This table covers 9 films with (11-20) faces. The ionisation energy and electron affinity shown for each were computed with r2SCAN, and the runs were done in VASP. Structure relaxation had been done separately, with PBE.

```
crystal           crystal structure             film  ionisation energy (eV)  electron affinity (eV)
HgCdSe2(11-20)                 P3m1            8.8 Å                    5.93                     4.6
PtTeS(11-20)                   P3m1            3.8 Å                    4.89                     4.1
AlInSbAs(11-20)                 R3m            8.8 Å                    5.19                     4.0
AlIn4As4P(11-20)                R3m            4.3 Å                    5.52                     3.5
Si2Ge3Sn(11-20)                P3m1  8.2 Å, H-capped                    4.73                     3.3
NaLaSeO(11-20)                  R3m           10.0 Å                    4.36                     2.1
Y3C2I(11-20)                  P-3m1            3.7 Å                    1.97                     1.8
Sr2H3I(11-20)                 P-3m1            4.2 Å                    4.79                     1.2
LaYO3(11-20)                   P3m1            9.5 Å                    4.27                     1.0
```

The ionisation energy is highest for HgCdSe2(11-20), with 5.93 eV, and lowest for Y3C2I(11-20), with 1.97 eV. Crystals with a larger electron affinity mostly have a higher ionisation energy as well, though the trend is not strict. Compare PtTeS(11-20) and AlIn4As4P(11-20). The electron affinity is larger for PtTeS(11-20) (4.1 eV against 3.5 eV), but the ionisation energy of PtTeS(11-20) is lower (4.89 eV against 5.52 eV), contrary to the trend.